# A table of crystals of space group P-3m1 that contain oxygen with their density and volume per atom

Let us work through a set of 16 crystals of space group P-3m1 that contain oxygen. Their density and volume per atom were calculated with VASP 6.6.1 at the PBE level and are listed below. Note the difference in kind here: the mean atomic mass comes from the formula alone, not from the calculations.

\begin{tabular}{lrrr}
\hline
crystal & mean atomic mass (u) & density (g/cm³) & volume per atom (Å³) \\
\hline
Zr2Ta3O2 & 108.19 & 11.60 & 15.5 \\
CeHf2O6 & 65.90 & 9.31 & 11.8 \\
SnBiO2 & 89.92 & 8.12 & 18.4 \\
LaHfO & 111.13 & 7.78 & 23.7 \\
LaZr4O3 & 68.98 & 7.02 & 16.3 \\
HoO3 & 53.23 & 6.44 & 13.7 \\
ZnIn2O6 & 43.45 & 6.25 & 11.6 \\
ZnGa4O2 & 53.75 & 5.87 & 15.2 \\
Y3NbO2 & 65.27 & 5.32 & 20.4 \\
BaSr2O2 & 68.91 & 4.54 & 25.2 \\
Mg2GaO3 & 27.72 & 4.40 & 10.5 \\
Cs3O2 & 86.15 & 4.31 & 33.2 \\
Li2ZnO2 & 22.25 & 4.13 & 8.9 \\
Al5TeO4 & 32.65 & 3.91 & 13.9 \\
MgO & 20.15 & 3.45 & 9.7 \\
MgH2O2 & 11.66 & 2.32 & 8.3 \\
\hline
\end{tabular}

Of all the crystals listed, Zr2Ta3O2 has the highest density, 11.60 g/cm³, while MgH2O2 has the lowest, 2.32 g/cm³. As a rule, density and mean atomic mass move together in this table. A higher density tends to come with a higher mean atomic mass, though not in every case.

A departure from this is found for HoO3 and Cs3O2. Although the density of HoO3 is higher (6.44 g/cm³ versus 4.31 g/cm³), its mean atomic mass is lower (53.23 u versus 86.15 u). Why is Cs3O2 less dense than HoO3 when its atoms are heavier? Its volume per atom of 33.2 Å³ is enough larger than the 13.7 Å³ of HoO3 to outweigh the extra mass. If we pick out the 3 crystals that contain magnesium, their mean density is 3.39 g/cm³, compared with 6.51 g/cm³ for the remaining ones.